Calculated quantities: net spin moment per atom, maximum zone-centre phonon frequency without LO shift and lattice parameter a. Set: 6 crystals of the NiAs type. Method: PBE. Program: unnamed code.

```
crystal  net moment per atom (μB)  max. phonon at Γ, no LO shift (cm⁻¹)  a (Å)
CrSb                          1.4                                 266.5   4.02
MnSb                          1.6                                 226.7   4.10
TiCu                          0.4                                 307.9   4.01
FeSe                          0.0                                 178.8   3.64
MnSe                          0.0                                 191.7   3.79
CoSn                          0.4                                 210.4   4.06
```

On the whole, lattice parameter a follows net spin moment per atom. Entries with a larger net spin moment per atom mostly show a larger lattice parameter a. The tendency does not hold for CrSb compared with CoSn. Although the net spin moment per atom of CrSb is larger (1.4 μB against 0.4 μB), its lattice parameter a, 4.02 Å, is smaller than the 4.06 Å of CoSn.